**Mean nearest-neighbour distance and formation energy computed for crystals that contain niobium**

What follows are calculated mean nearest-neighbour distance and formation energy for 13 crystals that contain niobium. I did the calculations in VASP at the PBEsol level. I added the mean atomic mass for comparison, but it comes straight from the formula rather than from the calculations.

```
crystal      structure  mean atomic mass (u)  mean nearest-neighbour distance (Å)  formation energy (eV/atom)
Nb3Au             Cmmm                 118.9                                 2.77                       -0.11
Sc2Nb2Al3       P6/mmm                  51.0                                 2.68                       -0.39
NbRe3             Cmmm                 162.9                                 2.68                        0.10
Ti2Nb2PdSi3       Pmmm                  59.0                                 2.61                       -0.55
NbAlRu            Amm2                  73.7                                 2.59                       -0.34
Hf2Nb2N3           R3m                  83.5                                 2.20                       -1.28
Nb2SnPb3O9      P4/mmm                  71.3                                 2.18                       -1.88
Nb3CN2          I4/mmm                  53.1                                 2.18                       -1.03
Hf3Nb2O10       I4/mmm                  58.8                                 2.16                       -3.14
Nb4C4N              Cm                  48.2                                 2.14                       -0.32
NbCr2MoN4         Pmm2                  43.6                                 2.08                       -0.78
NbCuO3            Cmcm                  40.9                                 2.02                       -1.93
TaNbCoO6            Cm                  47.6                                 1.87                       -2.28
```

Nb3Au comes out on top in mean nearest-neighbour distance at 2.77 Å, while TaNbCoO6 sits at the bottom with 1.87 Å. I see a general trend: a higher mean atomic mass usually comes with a larger mean nearest-neighbour distance. An exception I noticed is Nb2SnPb3O9: its mean atomic mass of 71.3 u is above the 51.0 u of Sc2Nb2Al3, but its mean nearest-neighbour distance, 2.18 Å, is smaller than the 2.68 Å I get for Sc2Nb2Al3.